For 7 tin-doped crystals that contain platinum we calculated the change in volume per atom, substitution energy and density of states near the Fermi level with PBEsol in the unnamed plane-wave code, and the table collects the results.

```
crystal      crystal structure                                                                defect  change in volume (%)  substitution energy (eV)  DOS within 0.4 eV of the Fermi level (states/eV per atom)
Zn3Al2Pt3                   Pm                                            Sn-doped, cell of 32 atoms                 2.030                     1.692                                                        0.3
AlCuPt2                 P4/mmm                                            Sn-doped, cell of 32 atoms                 1.657                     1.546                                                        0.2
AlPt3                   P4/mbm                                            Sn-doped, cell of 32 atoms                 1.252                     1.372                                                        0.5
Al3Pt2                   P-3m1  Sn-doped, −0.8% biaxial strain in the (0001) plane, cell of 45 atoms                 0.589                     1.312                                                        0.2
LaGa2PtIr                 Cmme                                            Sn-doped, cell of 30 atoms                 1.429                     0.559                                                        0.5
Ba2SrPt3Sb3                R32                                            Sn-doped, cell of 36 atoms                -0.068                     0.529                                                        0.6
PtGe                      Pnma                                            Sn-doped, cell of 32 atoms                 1.246                     0.125                                                        0.3
```

Roughly speaking, the crystals that have the larger change in volume per atom are also the ones with the higher substitution energy, though there are exceptions. Not every pair fits. For Sn-doped LaGa2PtIr the change in volume per atom is 1.429 % and for Sn-doped AlPt3 it is 1.252 %, so Sn-doped LaGa2PtIr is ahead there. Its substitution energy, however, is lower: 0.559 eV for Sn-doped LaGa2PtIr, 1.372 eV for Sn-doped AlPt3. Sn-doped AlPt3 (1.252 %) and Sn-doped PtGe (1.246 %) are close in change in volume per atom. In substitution energy they are clearly apart, at 1.372 eV and 0.125 eV. Each defect is neutral, and its energy is given for atoms exchanged with the pure elements.